Results for films with (111) faces: minimum direct gap and ionisation energy

We ran r2SCAN calculations in VASP 6.6.1 for 15 films with (111) faces, and the table gives their minimum direct gap and ionisation energy.

| crystal | crystal structure | film | minimum direct gap (eV) | ionisation energy (eV) |
|---|---|---|---|---|
| Cu2O(111) | Pn-3m | 9.7 Å | 0.70 | 4.85 |
| Ag2O(111) | Pn-3m | 5.4 Å | 0.84 | 5.40 |
| Cs2PtI6(111) | Fm-3m | 19.5 Å | 0.91 | 5.63 |
| Mg2Sn(111) | antifluorite | 11.8 Å | 1.41 | 3.46 |
| Cs2TeI6(111) | Fm-3m | 20.1 Å | 1.71 | 5.97 |
| Mg3P2(111) | Pn-3m | 3.5 Å | 1.71 | 4.34 |
| Cs2ZrI6(111) | Fm-3m | 20.0 Å | 2.20 | 5.86 |
| Rb2S(111) | antifluorite | 9.0 Å | 2.37 | 3.00 |
| K2S(111) | antifluorite | 4.2 Å | 2.50 | 3.24 |
| K2Te(111) | antifluorite | 19.0 Å | 2.59 | 3.64 |
| Na2S(111) | antifluorite | 3.8 Å | 2.88 | 4.14 |
| C(111) | diamond | 4.1 Å, H-capped | 3.48 | 4.14 |
| Li2Se(111) | antifluorite | 13.7 Å | 3.82 | 4.78 |
| Na2PtH6(111) | Fm-3m | 12.5 Å | 4.28 | 6.11 |
| SrF2(111) | fluorite | 6.6 Å | 7.24 | 8.06 |

For the ionisation energy, the two ends of the table are Rb2S(111) at 3.00 eV and SrF2(111) at 8.06 eV. Knowing the minimum direct gap of a crystal in this table tells little about its ionisation energy. Of the crystals in the table, 3 contain sulfur. Their mean ionisation energy is 3.46 eV, and that of the others is 5.19 eV.